Each of the 10 films that contain titanium in the table was calculated with LDA in GPAW, and the columns give the resulting density of states near the Fermi level, surface energy and work function.

\begin{tabular}{lrrrrr}
\hline
crystal & crystal structure & film & DOS within 0.2 eV of the Fermi level (states/eV per atom) & surface energy (J/m²) & work function (eV) \\
\hline
TiNbO4(100) & Cmmm & 6.6 Å & 0.47 & 0.84 & 4.874 \\
ZrTiN2(110) & P4/mmm & 8.8 Å & 0.44 & 1.66 & 2.629 \\
ZrTiSi4(010) & Pmmn & 7.2 Å & 0.36 & 1.86 & 4.604 \\
HfTiGe2(010) & Amm2 & 7.5 Å & 0.75 & 1.90 & 4.120 \\
TiWSi4(110) & F222 & 4.0 Å & 0.60 & 2.25 & 4.469 \\
TiTaSi2Ge2(110) & F222 & 8.4 Å & 0.62 & 2.44 & 4.437 \\
TiMo(010) & Cmme & 4.5 Å & 1.74 & 2.58 & 4.790 \\
TiCoNi2Si2(010) & Pmc2\_1 & 13.7 Å & 0.82 & 2.65 & 4.308 \\
TiTaSi4(110) & F222 & 8.2 Å & 0.53 & 2.80 & 4.459 \\
TiWC2(10-10) & R-3m & 4.4 Å & 0.47 & 4.05 & 4.757 \\
\hline
\end{tabular}

Of all entries, TiNbO4(100) has the largest work function, 4.874 eV, and ZrTiN2(110) the smallest, 2.629 eV. No clear tendency links the density of states near the Fermi level of these crystals to their work function.